Listed below are the minimum direct gap, ionisation energy and electron affinity of 10 films with (100) faces. All values were calculated with WC in GPAW. The structures had been relaxed with PBEsol before these calculations.

| crystal | crystal structure | film | minimum direct gap (eV) | ionisation energy (eV) | electron affinity (eV) |
|---|---|---|---|---|---|
| Si2Sn(100) | I4_1/amd | 4.1 Å, H-capped | 1.2 | 4.714 | 3.465 |
| SiO2(100) | rutile | 6.3 Å | 4.7 | 8.614 | 3.972 |
| Ga2O3(100) | C2/m | 6.0 Å | 2.2 | 7.269 | 5.093 |
| Hf5S2O8(100) | – | 12 Å, S at the surface | 1.5 | 6.558 | 5.178 |
| Ga3As2P(100) | Pmn2_1 | 4.0 Å | 1.8 | 5.367 | 3.729 |
| PbCl2(100) | Pnma | 11.3 Å | 2.9 | 5.544 | 2.701 |
| HfTiO4(100) | Pmma | 3.9 Å | 2.9 | 7.168 | 4.488 |
| SiGeN2O(100) | P2_1 | 9.6 Å | 3.1 | 6.674 | 3.718 |
| SiSn(100) | Ama2 | 4.2 Å, H-capped | 1.9 | 4.932 | 2.998 |
| Bi2Se3(100) | Pnma | 11.7 Å | 1.0 | 5.278 | 4.357 |

In the table, the largest minimum direct gap belongs to SiO2(100) (4.7 eV) and the smallest minimum direct gap to Bi2Se3(100) (1.0 eV). The crystals with a higher ionisation energy mostly also have a larger minimum direct gap. Ga2O3(100) runs against this tendency: its ionisation energy is higher than that of SiGeN2O(100) (7.269 eV vs. 6.674 eV), but its minimum direct gap is smaller (2.2 eV vs. 3.1 eV). Hf5S2O8(100) and SiGeN2O(100) have nearly the same ionisation energy (6.558 eV and 6.674 eV) but clearly different values of minimum direct gap (1.5 eV and 3.1 eV). For the 5 crystals that contain oxygen, the mean minimum direct gap is 2.9 eV, compared with 1.8 eV for the rest.